### Calculated minimum direct gap, electron affinity, ionisation energy and mean nearest-neighbour distance, single layers

We calculate minimum direct gap, electron affinity, ionisation energy and mean nearest-neighbour distance for 9 single layers with PBEsol+D3, running SIESTA 5.4.2, and list the results below.

\begin{tabular}{lrrrr}
\hline
crystal & minimum direct gap (eV) & electron affinity (eV) & ionisation energy (eV) & mean nearest-neighbour distance (Å) \\
\hline
CuBr & 1.98 & 3.15 & 5.113 & 2.4857 \\
GaS & 3.04 & 3.58 & 6.162 & 2.3402 \\
CuCl & 1.63 & 3.77 & 5.402 & 2.3321 \\
Bi2Te3 & 1.29 & 4.32 & 5.381 & 3.0890 \\
Bi2Se3 & 1.35 & 5.02 & 5.996 & 2.9010 \\
SnS2 & 1.76 & 5.22 & 6.671 & 2.5872 \\
Bi2S3 & 1.45 & 5.29 & 6.390 & 2.7840 \\
SnSe2 & 1.15 & 5.33 & 6.110 & 2.7351 \\
LiIO4 & 2.51 & 6.26 & 8.397 & 1.8654 \\
\hline
\end{tabular}

The electron affinity and the ionisation energy tend to rise together here: a larger electron affinity usually comes with a higher ionisation energy. Compare Bi2Te3 with GaS: the electron affinity of Bi2Te3 is larger (4.32 eV against 3.58 eV), and still its ionisation energy is lower, at 5.381 eV against 6.162 eV. LiIO4 has the highest ionisation energy in the table, at 8.397 eV, and CuBr the lowest, at 5.113 eV.